Calculated Debye temperature and volume per atom of crystals that contain niobium

The table covers 13 crystals that contain niobium. Each row gives the Debye temperature and volume per atom as calculated with PET-OMat-S in UPET.

| crystal | elastic Debye temperature (K) | volume per atom (Å³) |
|---|---|---|
| ZrNb2IrSi4 (Pm) | 386 | 15.7 |
| HfNbCo4Si4 (Cmmm) | 497 | 13.1 |
| Nb2CrMoN2 (P2_1/m) | 590 | 12.0 |
| Nb3VO8 (Cmmm) | 565 | 12.1 |
| TaNbV2C4 (C2/m) | 690 | 10.2 |
| Ti3NbSi4 (Pmmm) | 456 | 15.1 |
| NbGaPt (half-Heusler) | 294 | 18.7 |
| TaNbBi2 (Imm2) | 202 | 23.4 |
| Hf2Ti2NbN5 (R3m) | 575 | 10.7 |
| Nb5W3C8 (I4/mmm) | 578 | 11.1 |
| NbW8 (I4/mmm) | 349 | 16.4 |
| Ti2NbAl3Co2 (Pmm2) | 439 | 14.6 |
| TaNbW2Si5 (Cm) | 459 | 15.0 |

TaNbV2C4 sits at the low end with a volume per atom of 10.2 Å³, and TaNbBi2 at the high end with 23.4 Å³. There is a tendency for the Debye temperature to be lower where the volume per atom is larger. The trend breaks for Nb2CrMoN2 and Hf2Ti2NbN5. Although Nb2CrMoN2 has the larger volume per atom of the two (12.0 Å³ and 10.7 Å³), its Debye temperature is higher, at 590 K against 575 K.